**Results for crystals that contain sulfur: band gaps**

For 11 crystals that contain sulfur, I calculated the band gaps with PBEsol+D3 as implemented in GPAW 26.7.0. The results are collected in the following table. The crystal structures had been relaxed with r2SCAN+D3(BJ) before these calculations. The column with the mean atomic mass is determined by the formula of each crystal rather than by the calculations.

```json
[
  {"crystal": "Bi3SbTeSe3S2", "structure": "Cm", "mean atomic mass (u)": 117.7, "band gap (eV)": 0.38},
  {"crystal": "BiSBr", "structure": "Pnma", "mean atomic mass (u)": 107.0, "band gap (eV)": 1.87},
  {"crystal": "In4Te2SeS", "structure": "Cm", "mean atomic mass (u)": 103.2, "band gap (eV)": 0.21},
  {"crystal": "GaIn3Te2S2", "structure": "P3m1", "mean atomic mass (u)": 91.7, "band gap (eV)": 0.27},
  {"crystal": "BiS2", "structure": "C2/m", "mean atomic mass (u)": 91.0, "band gap (eV)": 0.98},
  {"crystal": "In4Se3S", "structure": "Cm", "mean atomic mass (u)": 91.0, "band gap (eV)": 0.44},
  {"crystal": "InS", "structure": "R-3m", "mean atomic mass (u)": 73.4, "band gap (eV)": 0.69},
  {"crystal": "SnS2", "structure": "CdI2 type", "mean atomic mass (u)": 60.9, "band gap (eV)": 1.34},
  {"crystal": "AsS", "structure": "C2/c", "mean atomic mass (u)": 53.5, "band gap (eV)": 1.54},
  {"crystal": "AsS", "structure": "zinc blende", "mean atomic mass (u)": 53.5, "band gap (eV)": 0.00},
  {"crystal": "Al4Se3S", "structure": "Cm", "mean atomic mass (u)": 47.1, "band gap (eV)": 1.15}
]
```

- Of the crystals in the table, BiSBr has the largest band gap (1.87 eV) and AsS (zinc blende) the smallest (0.00 eV).
- The mean atomic mass and the band gap do not appear to be related in any clear way here.
- Of the crystals in the table, 3 contain tellurium. Their mean band gap is 0.29 eV, while that of the others is 1.00 eV.

As is usual for PBEsol+D3, the calculated band gaps are likely smaller than measured values.